### Results for crystals of two elements: basal-plane phonon-limited resistivity at 300 K, product of resistivity and mean free path, density and basal-plane Drude plasma energy

I have now computed basal-plane phonon-limited resistivity at 300 K, product of resistivity and mean free path, density and basal-plane Drude plasma energy for 9 crystals of two elements with r2SCAN, running the unnamed code, and the results are collected in the following table.

| crystal | basal-plane phonon-limited resistivity at 300 K (μΩ cm) | resistivity × mean free path (×10⁻¹⁶ Ω m²) | density (g/cm³) | basal-plane Drude plasma energy (eV) |
|---|---|---|---|---|
| WSi (WC type) | 19 | 18.0 | 11.9 | 3.56 |
| TaNi3 (I4/mmm) | 9 | 13.4 | 12.3 | 4.48 |
| IrO2 (rutile) | 7 | 12.1 | 11.7 | 4.20 |
| PtSb (NiAs type) | 17 | 10.8 | 12.6 | 6.52 |
| ZnNi (P4/mmm) | 5 | 9.8 | 8.9 | 5.50 |
| Pt2Sn (I4/mmm) | 5 | 9.7 | 14.6 | 7.05 |
| MoB2 (I4_1/amd) | 27 | 6.5 | 7.5 | 7.97 |
| PtRu (WC type) | 24 | 5.3 | 17.0 | 6.86 |
| PdPt2 (I4/mmm) | 11 | 4.3 | 18.2 | 7.70 |

On the whole, a lower basal-plane Drude plasma energy is mostly found in the crystals whose product of resistivity and mean free path is larger. The trend fails for TaNi3 and IrO2. TaNi3 leads in product of resistivity and mean free path, 13.4 ×10⁻¹⁶ Ω m² to 12.1 ×10⁻¹⁶ Ω m², and yet its basal-plane Drude plasma energy of 4.48 eV is higher than the 4.20 eV of IrO2.